## Elastic constant C11, density, longitudinal speed of sound and Poisson's ratio of crystals that contain selenium

Using SevenNet 0.13.0 with SevenNet-l3i5, we computed the elastic constant C11, density, longitudinal speed of sound and Poisson's ratio of 9 crystals that contain selenium. The table gives the values.

```
crystal            structure  C11 (GPa)  density (g/cm³)  longitudinal speed of sound (km/s)  Poisson's ratio
SnSe2                  Fd-3m       41.4             5.38                               2.907           0.2957
KInSe2                  R-3m       57.0             4.60                               3.419           0.3023
ZnCu2GeSe4               I-4       76.7             5.35                               4.027           0.3418
Mg2Zn2SeS3              P3m1       85.6             3.26                               5.106           0.3415
PbSe               rock salt      102.1             7.90                               3.069           0.2980
HfGeSe4               I4_1/a      102.8             6.65                               3.892           0.3593
LaAlSe3     cubic perovskite      143.9             5.58                               4.784           0.2855
Rh3Si2Se2               R-3m      161.2             8.02                               4.855           0.3081
PtSe               rock salt      220.7            12.19                               3.852           0.3895
```

Crystals with a higher elastic constant C11 mostly had a higher density as well, though not in every case. Mg2Zn2SeS3 and SnSe2 went against the tendency. The elastic constant C11 was higher for Mg2Zn2SeS3 (85.6 GPa) than for SnSe2 (41.4 GPa), while the density of Mg2Zn2SeS3 (3.26 g/cm³) was lower than that of SnSe2 (5.38 g/cm³). Of the crystals in the table, PtSe had the highest elastic constant C11 (220.7 GPa) and SnSe2 the lowest elastic constant C11 (41.4 GPa).